Crystals of space group Immm: maximum zone-centre phonon frequency without LO shift and Young's modulus

Below are the maximum zone-centre phonon frequency without LO shift and Young's modulus of 18 crystals of space group Immm. All values come from SevenNet-l3i5 calculations run in SevenNet.

\begin{tabular}{lrr}
\hline
crystal & max. phonon at Γ, no LO shift (cm⁻¹) & Young's modulus (GPa) \\
\hline
TiNbSi2 & 335 & 61.9 \\
Zr2HfN3 & 477 & 316.9 \\
Fe4Ni3 & 241 & 130.2 \\
NaLi2F3 & 420 & 81.2 \\
NiPt2Si6 & 340 & 54.1 \\
BiSbTe3 & 122 & 24.3 \\
Nb2CrCN2 & 606 & 223.5 \\
Co2PtSi6 & 370 & 84.6 \\
LaCr2B6 & 878 & 334.9 \\
Mg5Zn2O7 & 576 & 218.8 \\
Ti3NbO8 & 650 & 235.4 \\
Hf3V2N5 & 513 & 229.1 \\
Ta3CrO8 & 697 & 167.1 \\
Ti3TaO8 & 719 & 244.5 \\
Zr3GeO8 & 761 & 221.7 \\
Ta2CrN3 & 632 & 171.4 \\
Zr2VN3 & 523 & 279.0 \\
ZrCo2Si6 & 464 & 133.9 \\
\hline
\end{tabular}

In general, the maximum zone-centre phonon frequency without LO shift is higher where the Young's modulus is higher, with some exceptions. The trend does not hold for Zr2HfN3 and Ta3CrO8. Although Zr2HfN3 has the higher Young's modulus (316.9 GPa against 167.1 GPa), its maximum zone-centre phonon frequency without LO shift is lower: 477 cm⁻¹ against 697 cm⁻¹. For Young's modulus, the range runs from 24.3 GPa for BiSbTe3 up to 334.9 GPa for LaCr2B6. Taking the 4 crystals that contain silicon separately, their mean Young's modulus is 83.6 GPa, and that of the others 205.6 GPa.